# Mean nearest-neighbour distance and minimum direct gap of crystals that contain sodium

Below are 9 crystals that contain sodium with their mean nearest-neighbour distance and minimum direct gap. All values were calculated with PBEsol using GPAW.

```
crystal            structure  mean nearest-neighbour distance (Å)  minimum direct gap (eV)
CsNaF2                  R-3m                                 2.57                     5.63
Na6LiCuS4               C2/m                                 2.49                     2.35
Na3LiZn2S4              Imm2                                 2.47                     1.57
Na2Mg2CS                P4mm                                 2.44                     0.87
Na4PbO3                   Cc                                 2.22                     2.29
NaTaN2                  R-3m                                 2.20                     1.86
NaNbO3      cubic perovskite                                 2.13                     2.37
NaZr2BiO6                 R3                                 2.11                     3.24
NaTi2BiO6                 R3                                 1.97                     2.75
```

Minimum direct gap ranges from 0.87 eV for Na2Mg2CS to 5.63 eV for CsNaF2. Sorting by mean nearest-neighbour distance gives no recognisable order in minimum direct gap. The mean minimum direct gap is 1.60 eV among the 3 crystals that contain sulfur and 3.02 eV among the rest.